For 8 crystals that contain fluorine, the table reports the density, band gap and density of states near the Fermi level. These are calculated values: VASP was used with r2SCAN throughout. The column with the mean atomic mass is derived from the formula of each crystal rather than calculated.

\begin{tabular}{lrrrr}
\hline
crystal & density (g/cm³) & band gap (eV) & DOS within 0.2 eV of the Fermi level (states/eV per atom) & mean atomic mass (u) \\
\hline
K2LiF6 (P-62m) & 2.7 & 0.000 & 1.74 & 22.12 \\
K2PbIF6 (Fm-3m) & 3.6 & 0.000 & 0.88 & 52.63 \\
Mg2FeF6 (Fm-3m) & 3.5 & 0.000 & 0.88 & 24.27 \\
Na2PbClF6 (Fm-3m) & 3.2 & 0.000 & 0.84 & 40.26 \\
NbTeF2 (P4/mmm) & 4.8 & 0.000 & 0.59 & 64.63 \\
Cd2NF (P-3m1) & 7.3 & 0.000 & 0.18 & 64.46 \\
SbO2F (P4/mmm) & 4.9 & 0.000 & 0.09 & 43.19 \\
InH2F (P4/mmm) & 3.7 & 0.000 & 0.06 & 33.96 \\
\hline
\end{tabular}

The highest density in the table belongs to Cd2NF, at 7.3 g/cm³. The lowest belongs to K2LiF6, at 2.7 g/cm³. The density of states near the Fermi level and the density tend to run in opposite directions here: a higher density of states near the Fermi level usually comes with a lower density. Not every pair follows the trend. Cd2NF, whose density of states near the Fermi level is higher than that of InH2F (0.18 states/eV per atom versus 0.06 states/eV per atom), has a density of 7.3 g/cm³, which is higher than the 3.7 g/cm³ found for InH2F.